# Crystals of four elements and their mean nearest-neighbour distances

We calculate the mean nearest-neighbour distances of 17 crystals of four elements with LDA in VASP 6.6.1, and the following table reports the results. The mean atomic mass does not come from the calculations. It follows directly from the formula.

| crystal | mean nearest-neighbour distance (Å) | mean atomic mass (u) |
|---|---|---|
| Al2InBP4 (Pm) | 2.19 | 37.9 |
| TiVMoN3 (P3m1) | 2.06 | 39.5 |
| TaNbV2O8 (Pm) | 1.92 | 42.0 |
| Y2ScInN4 (R-3m) | 2.32 | 49.2 |
| CdCu2SnO4 (P-3m1) | 1.88 | 52.8 |
| NbCu2BrN2 (P-6m2) | 2.10 | 54.7 |
| SrNbSbS6 (P312) | 2.49 | 55.0 |
| Zr2HfWO8 (P-4m2) | 2.09 | 56.1 |
| LiAlPbP2 (Pmmm) | 2.52 | 60.6 |
| Na4HgRh2Si (R3m) | 2.64 | 65.8 |
| TaMoSi3Ge (P4mm) | 2.63 | 72.3 |
| CaPt3PbO8 (R3m) | 2.06 | 73.9 |
| ZnCd3Se2S2 (Cmm2) | 2.42 | 78.1 |
| Cd2GeSnAs4 (I-4) | 2.50 | 89.5 |
| Ba2SbPSe6 (Fm-3m) | 2.69 | 90.1 |
| Hf4CdSnC2 (P-6m2) | 2.44 | 121.1 |
| SnPbTeS (P4/mmm) | 3.03 | 121.4 |

Among these crystals, SnPbTeS has the largest mean nearest-neighbour distance, 3.03 Å, and CdCu2SnO4 the smallest, 1.88 Å. The table shows a general tendency for the mean atomic mass to rise as the mean nearest-neighbour distance rises.

SrNbSbS6 and CaPt3PbO8 depart from the trend. With a mean nearest-neighbour distance of 2.49 Å, SrNbSbS6 exceeds CaPt3PbO8 (2.06 Å), yet the mean atomic mass of SrNbSbS6, 55.0 u, is lower than that of CaPt3PbO8, 73.9 u. SrNbSbS6 and Cd2GeSnAs4 have nearly the same mean nearest-neighbour distance, 2.49 Å and 2.50 Å, yet their mean atomic mass differs clearly: 55.0 u against 89.5 u.